The table lists 10 point defects in crystals that contain iron together with their substitution energy, density of states near the Fermi level and maximum atomic spin moment, as calculated with PBE in VASP.

| crystal | crystal structure | defect | substitution energy (eV) | DOS within 0.4 eV of the Fermi level (states/eV per atom) | max. spin moment of an atom (μB) |
|---|---|---|---|---|---|
| FeReAs | P-62m | Sn-doped, cell of 27 atoms | 1.99 | 0.9 | 0.48 |
| FeCu2GeS4 | I-42m | Sb-doped, cell of 32 atoms | 1.06 | 0.4 | 3.09 |
| NaFeAs | P4/nmm | Cd-doped, cell of 24 atoms | 0.86 | 0.7 | 1.84 |
| FeCo3B2 | Fmm2 | Ru-doped, cell of 36 atoms | 0.61 | 1.0 | 2.17 |
| Fe7Co | Im-3m | Mn-doped, cell of 32 atoms | 0.52 | 0.9 | 2.42 |
| Fe6NiPt | Fm-3m | Cu-doped, cell of 32 atoms | 0.23 | 1.1 | 2.63 |
| In2FeS4 | spinel | Ag-doped, cell of 28 atoms | 0.01 | 0.3 | 3.37 |
| FePd | R-3m | Mn-doped, cell of 32 atoms | -0.02 | 1.0 | 3.68 |
| FeCo | R-3m | Zn-doped, cell of 32 atoms | -0.23 | 1.1 | 2.49 |
| Ba2FeMoO6 | Fm-3m | W-doped, cell of 40 atoms | -0.75 | 0.2 | 3.71 |

The substitution energy ranges from -0.75 eV for W-doped Ba2FeMoO6 up to 1.99 eV for Sn-doped FeReAs. Where the maximum atomic spin moment is larger, the substitution energy is usually lower. The trend does not hold for Sb-doped FeCu2GeS4 compared with Mn-doped Fe7Co. With 3.09 μB against 2.42 μB, Sb-doped FeCu2GeS4 has the larger maximum atomic spin moment, but its substitution energy of 1.06 eV is higher than that of Mn-doped Fe7Co, which is 0.52 eV.

All defects here are neutral. Their energies refer to atoms exchanged with the pure elements.